This table gives mean nearest-neighbour distance and density for 8 crystals that contain titanium. Calculations done in SIESTA at the PBE+U level. Mean atomic mass is not a calculated result. It follows from the formula.

| crystal | mean nearest-neighbour distance (Å) | density (g/cm³) | mean atomic mass (u) |
|---|---|---|---|
| Ti2SnPb3O9 (P4/mmm) | 2.16 | 8.20 | 65 |
| PbTiO3 (Amm2) | 2.05 | 7.84 | 61 |
| Ba2TiPbO6 (P4mm) | 2.17 | 6.81 | 63 |
| Sr2HfTiO6 (I4/m) | 2.13 | 6.27 | 50 |
| Sr3HfTi2O9 (P4/mmm) | 2.15 | 5.77 | 45 |
| ZrTi3O8 (Cmmm) | 1.99 | 4.38 | 30 |
| TiO2 (P4_2/mnm) | 1.98 | 4.03 | 27 |
| ZrTi3O8 (P3m1) | 1.84 | 1.88 | 30 |

Sorting by mean atomic mass roughly sorts by density too. A higher mean atomic mass mostly goes with a higher density. One case that does not fit: Ba2TiPbO6 against PbTiO3. The mean atomic mass of Ba2TiPbO6 is higher (63 u against 61 u). Its density is lower (6.81 g/cm³ against 7.84 g/cm³). The atoms of Ba2TiPbO6 take up more room than those of PbTiO3: 15.3 Å³ against 12.8 Å³ per atom. That is why Ba2TiPbO6 is less dense even with heavier atoms. Density is mean atomic mass over volume per atom. Of these crystals, 3 contain lead. Their densities average 7.62 g/cm³, against 4.47 g/cm³ for the others. Ti2SnPb3O9 has the highest density in the table, 8.20 g/cm³. ZrTi3O8 (P3m1) has the lowest, 1.88 g/cm³.